**Comparison of tellurium-doped crystals that contain selenium by calculated density of states near the Fermi level, substitution energy and change in volume per atom**

For 14 tellurium-doped crystals that contain selenium, the density of states near the Fermi level, substitution energy and change in volume per atom were calculated with PBEsol using the unnamed code, and the results are given in the table.

| crystal | crystal structure | defect | DOS within 0.4 eV of the Fermi level (states/eV per atom) | substitution energy (eV) | change in volume (%) |
|---|---|---|---|---|---|
| CdSe | rock salt | Te-doped, cell of 54 atoms | 0.28 | 0.590 | 0.80 |
| InAgSe2 | R-3m | Te-doped, cell of 52 atoms | 0.36 | 0.410 | 0.84 |
| Bi2Se | P-3m1 | Te-doped, cell of 36 atoms | 0.53 | 0.327 | 0.95 |
| Ti3Se4 | P6_3/m | Te-doped, cell of 28 atoms | 0.56 | 0.854 | 1.13 |
| Pd3Se4 | I4_1/amd | Te-doped, cell of 28 atoms | 0.52 | 0.065 | 1.24 |
| Nb3Se4 | P6_3/m | Te-doped, cell of 42 atoms | 0.42 | 1.318 | 1.35 |
| Cu3SbSe4 | Pmn2_1 | Te-doped, cell of 32 atoms | 0.44 | 0.367 | 1.36 |
| Cu3AsSe4 | I-42m | Te-doped, cell of 32 atoms | 0.40 | 0.355 | 1.38 |
| In2Ni3Se2 | R-3m | Te-doped, cell of 28 atoms | 0.51 | 0.739 | 1.40 |
| TiSe | NiAs type | Te-doped, cell of 36 atoms | 0.62 | 1.338 | 1.40 |
| Ti5Se4 | I4/m | Te-doped, cell of 27 atoms | 0.75 | 1.026 | 1.47 |
| La2SeS | P4/mmm | Te-doped, cell of 32 atoms | 0.57 | 1.378 | 1.93 |
| Ni2SeS | P-6m2 | Te-doped, cell of 36 atoms | 0.69 | 0.612 | 2.00 |
| V3As2Se3 | P-62m | Te-doped, cell of 24 atoms | 0.75 | 0.247 | 3.16 |

In most cases, the change in volume per atom is larger where the density of states near the Fermi level is higher. One deviation is seen for Te-doped Bi2Se compared with Te-doped Cu3AsSe4: the density of states near the Fermi level is higher for Te-doped Bi2Se (0.53 states/eV per atom) than for Te-doped Cu3AsSe4 (0.40 states/eV per atom), whereas the change in volume per atom of Te-doped Bi2Se (0.95 %) is smaller than that of Te-doped Cu3AsSe4 (1.38 %). Values of the change in volume per atom range from 0.80 % for Te-doped CdSe to 3.16 % for Te-doped V3As2Se3. The defects are treated as neutral, and their energies refer to atoms exchanged with the pure elements.